Mean nearest-neighbour distance and in-plane Young's modulus of sheets that contain hafnium

Below are the mean nearest-neighbour distance and in-plane Young's modulus of 8 sheets that contain hafnium. The values are results of PBE calculations carried out with CP2K.

| crystal | mean nearest-neighbour distance (Å) | in-plane Young's modulus (N/m) |
|---|---|---|
| Hf2IBrN2 | 2.4147 | 143 |
| Hf2BrN2Cl | 2.3531 | 133 |
| HfS3 | 2.3410 | 94 |
| Hf2BrN2F | 2.2857 | 81 |
| Hf3Se2S4 | 2.5697 | 80 |
| Hf3Te2SeS3 | 2.6384 | 69 |
| HfTeS | 2.6663 | 59 |
| HfTe2 | 2.9030 | 47 |

For most crystals in the table, a higher in-plane Young's modulus corresponds to a smaller mean nearest-neighbour distance. One exception is Hf2IBrN2. Its in-plane Young's modulus is higher than that of Hf2BrN2F (143 N/m against 81 N/m), but its mean nearest-neighbour distance, 2.4147 Å, is larger than that of Hf2BrN2F, 2.2857 Å.